# Formation energy and volume per atom of crystals of space group R-3m that contain nitrogen, calculated values

Using MACE 0.3.16 at the MACE-MPA-0 level, I obtained the formation energy and volume per atom of 12 crystals of space group R-3m that contain nitrogen, as listed below. Unlike the other columns, the mean atomic mass comes from the formula and not from any calculation.

| crystal | formation energy (eV/atom) | volume per atom (Å³) | mean atomic mass (u) |
|---|---|---|---|
| VMnN2 | -0.60 | 8.4 | 33 |
| Hf2W3N5 | -0.71 | 10.9 | 98 |
| TaNb2CrN4 | -0.81 | 10.3 | 59 |
| Nb4CrN5 | -0.84 | 10.5 | 49 |
| Ta5CN4 | -0.89 | 11.0 | 97 |
| Y3In2N5 | -0.93 | 14.1 | 57 |
| Hf2Ta3N5 | -1.30 | 11.2 | 97 |
| Hf5SnN8 | -1.32 | 13.2 | 80 |
| TiNbN2 | -1.39 | 10.2 | 42 |
| TiAlN2 | -1.41 | 9.1 | 26 |
| Zr2Ti3N5 | -1.72 | 10.6 | 40 |
| Hf3Ti2N5 | -1.79 | 10.9 | 70 |

Among these crystals, the volume per atom of Y3In2N5 is largest, at 14.1 Å³, while that of VMnN2 is smallest, at 8.4 Å³. In most cases, the crystal with the higher mean atomic mass also has the larger volume per atom. The tendency does not hold for Hf2W3N5 and Y3In2N5: although the mean atomic mass of Hf2W3N5 (98 u) is higher than that of Y3In2N5 (57 u), the volume per atom of Hf2W3N5 (10.9 Å³) is smaller than that of Y3In2N5 (14.1 Å³).